Calculated density and mean nearest-neighbour distance for crystals of space group I4/mmm

This page collects 10 crystals of space group I4/mmm together with their density and mean nearest-neighbour distance, which we calculated with PET-OMat-S using UPET. While the other values are calculated, the mean atomic mass is read off from the composition given by the formula.

| crystal | density (g/cm³) | mean nearest-neighbour distance (Å) | mean atomic mass (u) |
|---|---|---|---|
| Ba2HfO4 | 7.2 | 2.2713 | 73.9 |
| Al3Mo2 | 5.8 | 2.6236 | 54.6 |
| In2CuO4 | 7.1 | 2.0842 | 51.0 |
| CaPd2Si2 | 5.8 | 2.5821 | 61.8 |
| TiAu3 | 15.3 | 2.8641 | 159.7 |
| Ti | 4.6 | 2.8322 | 47.9 |
| Co3NiSi8 | 5.0 | 2.3167 | 38.3 |
| Ni4CuSn2Sb | 8.1 | 2.5227 | 82.2 |
| NbAl5Pt2 | 8.2 | 2.6212 | 77.2 |
| Hf2Nb2VN5 | 10.1 | 2.1521 | 66.4 |

TiAu3 shows the largest mean nearest-neighbour distance in this set, 2.8641 Å, and In2CuO4 the smallest, 2.0842 Å. In this table the mean atomic mass and the mean nearest-neighbour distance show no clear relation to each other.